## Crystals of space group P-43m: calculated formation energy and volume per atom

The following table summarises calculated formation energy and volume per atom for 11 crystals of space group P-43m, obtained with PET-MAD-S 1.6 in UPET.

| crystal | formation energy (eV/atom) | volume per atom (Å³) |
|---|---|---|
| Ta3SiGe4 | 0.8694 | 24.036 |
| Mg4CuAu3Sn4 | -0.3915 | 21.633 |
| TaNbTl6Se8 | -0.7302 | 31.657 |
| Au4PF | -0.0900 | 22.445 |
| Si7C | 0.1656 | 17.232 |
| Cd4H5F3 | -0.5666 | 11.884 |
| GaIn3P4 | -0.3929 | 24.247 |
| In4Sb3As | -0.2569 | 33.235 |
| Mg3As2P4 | -0.1462 | 22.013 |
| Zn4Se3S | -0.9035 | 21.930 |
| GaB3P4 | -0.2970 | 13.598 |

At 0.8694 eV/atom, the formation energy of Ta3SiGe4 is highest among these crystals, and at -0.9035 eV/atom, that of Zn4Se3S is lowest. Neither a rising nor a falling tendency of the volume per atom with the formation energy can be made out in these data.